### Films with (110) faces, minimum direct gap, ionisation energy, surface energy relative to the bulk and H2 and electron affinity

Below are minimum direct gap, ionisation energy, surface energy relative to the bulk and H2 and electron affinity of 6 films with (110) faces, calculated with PBEsol using VASP.

| crystal | crystal structure | film | minimum direct gap (eV) | ionisation energy (eV) | surface energy against bulk and H2 (J/m²) | electron affinity (eV) |
|---|---|---|---|---|---|---|
| Sn(110) | diamond | 9.3 Å, H-capped | 0.5 | 4.510 | 0.48 | 3.98 |
| Ge(110) | diamond | 10.0 Å, H-capped | 1.0 | 4.338 | 0.34 | 3.69 |
| SiSn(110) | zinc blende | 6.4 Å, H-capped | 1.4 | 4.675 | 0.31 | 3.27 |
| SiC(110) | zinc blende | 9.2 Å, H-capped | 1.9 | 5.088 | -0.03 | 3.19 |
| SnC(110) | zinc blende | 5.3 Å, H-capped | 2.5 | 4.681 | -0.22 | 2.44 |
| C(110) | diamond | 5.0 Å, H-capped | 2.4 | 3.491 | -0.79 | 1.13 |

A higher surface energy relative to the bulk and H2 usually goes with a smaller minimum direct gap. SnC(110) and C(110) go against this: SnC(110) has the higher surface energy relative to the bulk and H2 (-0.22 J/m² vs -0.79 J/m²), yet its minimum direct gap is larger (2.5 eV vs 2.4 eV). The 3 crystals that contain carbon have a mean minimum direct gap of 2.3 eV, the others 1.0 eV. At 2.5 eV, the minimum direct gap of SnC(110) is the largest here. The minimum direct gap of Sn(110), 0.5 eV, is the smallest.